The minimum optical phonon frequency, maximum zone-centre phonon frequency without LO shift, density and Young's modulus of 8 crystals that contain niobium are given in the table below. None of these values is measured: each was calculated with PET-OMat-S in UPET.

| crystal | structure | min. optical phonon at Γ (cm⁻¹) | max. phonon at Γ, no LO shift (cm⁻¹) | density (g/cm³) | Young's modulus (GPa) |
|---|---|---|---|---|---|
| TaNb3P4 | Cmmm | −159 | 384.1 | 7.376 | 197.6 |
| NbAg2BiO6 | R-3 | 45 | 689.6 | 7.608 | 144.6 |
| Ta5Nb5Ge6 | Cm | 87 | 314.8 | 11.062 | 274.0 |
| NbGaRhRu | P4mm | 111 | 236.4 | 10.108 | 153.2 |
| Ta2NbV2C5 | Immm | 95 | 700.9 | 9.734 | 446.3 |
| Ta3Nb4Ru7 | P4mm | 28 | 212.6 | 11.893 | 182.6 |
| Ti3NbO8 | Immm | 74 | 682.9 | 4.535 | 253.1 |
| Ti2NbAl3Co2 | Pmm2 | 145 | 344.9 | 5.496 | 149.7 |

Knowing the maximum zone-centre phonon frequency without LO shift of a crystal in this table does not say much about its Young's modulus. The mean Young's modulus is 275.1 GPa for the 4 crystals that contain tantalum and 175.1 GPa for all the others. Where the table gives a negative phonon frequency, this is to be understood as an imaginary one, and it implies that the crystal is not stable in the structure shown.